### Crystals of three elements compared by volume per atom and density

The table below gives the calculated volume per atom and density of 9 crystals of three elements, obtained with PBEsol in VASP. Note on the columns: the mean atomic mass is taken from the formula, not calculated.

```
crystal             mean atomic mass (u)  volume per atom (Å³)  density (g/cm³)
MgZnO2 (C2/m)                       30.4                   9.5             5.29
Ti10CuSn6 (P-31m)                   73.8                  18.0             6.81
CuAuSn2 (R3)                       124.5                  20.5            10.10
Zr2BC2 (I4/mmm)                     43.5                  11.8             6.14
Hf3PbO8 (Immm)                      72.6                  12.8             9.43
RbTaBr3 (P6_3/mmc)                 101.2                  29.0             5.79
LiInC12 (P6/mmm)                    19.0                  11.3             2.80
In2Au3Sb (C2/m)                    157.1                  21.0            12.40
As2Te2S (Cm)                        87.4                  25.6             5.66
```

The volume per atom ranges from 9.5 Å³ for MgZnO2 to 29.0 Å³ for RbTaBr3. The mean atomic mass generally follows the volume per atom: where one is larger, the other is usually higher. The tendency does not hold for RbTaBr3 against In2Au3Sb: the volume per atom is larger for RbTaBr3 (29.0 Å³ against 21.0 Å³), whereas its mean atomic mass is lower (101.2 u against 157.1 u).